Here we give the density and mean nearest-neighbour distance for 9 crystals of four elements. These are calculated values, obtained with LDA in VASP 6.6.1. Keep in mind that the mean atomic mass is taken from the formula and is not an output of the calculations.

| crystal | structure | mean atomic mass (u) | density (g/cm³) | mean nearest-neighbour distance (Å) |
|---|---|---|---|---|
| ZrHf2GeO8 | Pmm2 | 54.1 | 8.600 | 1.9947 |
| Mn6GaCuN2 | Fm-3m | 49.1 | 8.213 | 1.9897 |
| GaInAg2Te4 | I-42m | 113.8 | 6.199 | 2.6687 |
| Ba2CaMoO6 | I4/m | 50.7 | 5.979 | 2.1055 |
| Rb4WSeO6 | P3 | 58.4 | 4.544 | 2.0993 |
| AlInAsP | P3m1 | 61.9 | 4.364 | 2.4564 |
| Mg4SnTe2S3 | I4mm | 56.7 | 4.344 | 2.6025 |
| Cs2Ge2Br3Cl3 | Cm | 75.7 | 4.253 | 2.7502 |
| Sc2GaInS6 | P-6m2 | 46.7 | 3.681 | 2.4628 |

The largest mean nearest-neighbour distance in the table, 2.7502 Å, is found for Cs2Ge2Br3Cl3. At the other end, Mn6GaCuN2 has the smallest mean nearest-neighbour distance, 1.9897 Å. There is a general trend for the mean nearest-neighbour distance to fall as the density rises, although it does not hold for every crystal. Compare GaInAg2Te4 and AlInAsP. The density of GaInAg2Te4 (6.199 g/cm³) is higher than that of AlInAsP (4.364 g/cm³), but the mean nearest-neighbour distance of GaInAg2Te4 (2.6687 Å) is larger than that of AlInAsP (2.4564 Å).